Computed values of mean nearest-neighbour distance and density for crystals of space group C2/c

Calculations with SevenNet-0+D3(BJ) in SevenNet 0.13.0 were carried out for 10 crystals of space group C2/c, and the resulting mean nearest-neighbour distance and density are tabulated below. The column of mean atomic masses was derived from the formulas, not from the calculations.

```
crystal   mean nearest-neighbour distance (Å)  density (g/cm³)  mean atomic mass (u)
Cd2HgF6                                  2.36            7.202                 59.93
Zr3HfO8                                  2.08            7.071                 48.35
SiO2                                     1.62            2.644                 20.03
Ce3ZrO8                                  2.22            6.864                 53.30
CuSe2O5                                  1.75            4.638                 37.69
FeC5O5                                   1.21            2.004                 17.81
YTaO4                                    1.97            7.457                 55.64
ZnP2O6                                   1.58            3.570                 24.81
CF4                                      1.34            2.109                 17.60
Li6Hf2O7                                 2.00            5.561                 34.04
```

The largest mean nearest-neighbour distance in the table is found for Cd2HgF6, at 2.36 Å, and the smallest mean nearest-neighbour distance for FeC5O5, at 1.21 Å. Crystals with a higher mean atomic mass are generally found to have a larger mean nearest-neighbour distance as well, although the trend is not followed in every case. Exceptions do occur. For YTaO4, a mean atomic mass of 55.64 u is found together with a mean nearest-neighbour distance of 1.97 Å, and for Zr3HfO8, a mean atomic mass of 48.35 u together with a mean nearest-neighbour distance of 2.08 Å. Thus YTaO4 has the higher mean atomic mass, but its mean nearest-neighbour distance is smaller.